# A table of mean nearest-neighbour distances for crystals that contain tin

For 12 crystals that contain tin, we calculated the mean nearest-neighbour distances using PBEsol as implemented in CP2K 2026.2, and the results are collected here. The mean atomic mass comes from the formula alone and needs no calculation.

| crystal | mean nearest-neighbour distance (Å) | mean atomic mass (u) |
|---|---|---|
| BaSrTiSnO6 (F-43m) | 2.16 | 48.75 |
| Si3GeSn2N8 (Pm) | 1.80 | 36.17 |
| Si3Ge4Sn2C (Imm2) | 2.36 | 62.42 |
| Si3Sn (Cmcm) | 2.45 | 50.74 |
| HfSn3O8 (Cmmm) | 2.08 | 55.22 |
| Si5Ge2Sn2C (Cm) | 2.25 | 53.51 |
| Cd3Sn2Te4Se (R3m) | 3.02 | 116.40 |
| BaSrZrSnO6 (Pmmm) | 2.25 | 53.09 |
| Si4Ge2Sn3C5 (Cm) | 2.06 | 48.13 |
| CuSn2 (fluorite) | 2.82 | 100.32 |
| In2AgAuSn2 (P-6m2) | 3.00 | 128.65 |
| AuPd5Sn6 (P-3m1) | 2.77 | 120.11 |

The mean nearest-neighbour distance ranges from 1.80 Å for Si3GeSn2N8 to 3.02 Å for Cd3Sn2Te4Se. Crystals with a larger mean nearest-neighbour distance tend to have a higher mean atomic mass as well. An exception appears for Si3Sn and HfSn3O8, where Si3Sn has the larger mean nearest-neighbour distance (2.45 Å against 2.08 Å) but a lower mean atomic mass (50.74 u against 55.22 u).